**Formation energy, maximum atomic spin moment and band gap for crystals that contain rubidium**

This table holds calculated formation energy, maximum atomic spin moment and band gap for 6 crystals that contain rubidium. The calculations used r2SCAN as implemented in GPAW.

| crystal | structure | formation energy (eV/atom) | max. spin moment of an atom (μB) | band gap (eV) |
|---|---|---|---|---|
| Rb4MoS4 | P-43m | -1.11 | 1.434 | 0.829 |
| RbVBr3 | P6_3/mmc | -1.71 | 2.556 | 1.640 |
| Rb2Co3S4 | Fmmm | -0.84 | 0.996 | 1.248 |
| RbV2BiO6 | I-42m | -2.05 | 1.060 | 0.000 |
| RbV2O5 | Pmmn | -2.55 | 0.579 | 0.547 |
| Rb2ZnNiCl6 | P-3m1 | -1.66 | 1.608 | 2.554 |

Of all entries, RbVBr3 shows the largest maximum atomic spin moment (2.556 μB) and RbV2O5 the smallest maximum atomic spin moment (0.579 μB). Where the maximum atomic spin moment is larger, the band gap is usually larger too. Compare Rb4MoS4 and Rb2Co3S4: maximum atomic spin moment 1.434 μB against 0.996 μB, band gap 0.829 eV against 1.248 eV. Despite the larger maximum atomic spin moment, Rb4MoS4 has the smaller band gap.